The table below lists mean nearest-neighbour distance, elastic constant C12 and shear modulus for 16 crystals that contain titanium. All values were calculated at the optB88-vdW level with CP2K.

| crystal | mean nearest-neighbour distance (Å) | C12 (GPa) | shear modulus (GPa) |
|---|---|---|---|
| TiTaC2 (P4/mmm) | 2.2014 | 181.19 | 214 |
| TiC (zinc blende) | 2.0474 | 152.81 | 43 |
| HfTiCN (P4/mmm) | 2.2102 | 143.10 | 197 |
| TiRu (CsCl type) | 2.6647 | 121.40 | 106 |
| SrTiO3 (cubic perovskite) | 2.1299 | 102.09 | 113 |
| CaTiO3 (cubic perovskite) | 2.0987 | 100.36 | 107 |
| TiPdSn (half-Heusler) | 2.7031 | 91.48 | 44 |
| TiZn3 (Cu3Au type) | 2.7808 | 83.82 | 42 |
| Ti3AuC (Pm-3m) | 2.2607 | 81.17 | 104 |
| Ba2TiO4 (I4/mmm) | 2.2329 | 74.41 | 58 |
| BaTiS3 (P3m1) | 2.6041 | 68.47 | 11 |
| HfTiS4 (P-3m1) | 2.4946 | 29.75 | 28 |
| ZrTiS4 (P-3m1) | 2.5111 | 29.66 | 28 |
| TiSeS (P3m1) | 2.4757 | 29.29 | 25 |
| Ti3Se5S (P3m1) | 2.5377 | 27.59 | 23 |
| TiSe2 (CdI2 type) | 2.5712 | 25.88 | 22 |

Of the crystals listed, TiTaC2 has the highest elastic constant C12, at 181.19 GPa, and TiSe2 the lowest, at 25.88 GPa. A higher elastic constant C12 mostly goes with a higher shear modulus in this set. A counterexample is TiC against CaTiO3: its elastic constant C12 is higher (152.81 GPa against 100.36 GPa), but its shear modulus of 43 GPa is lower than the 107 GPa of CaTiO3.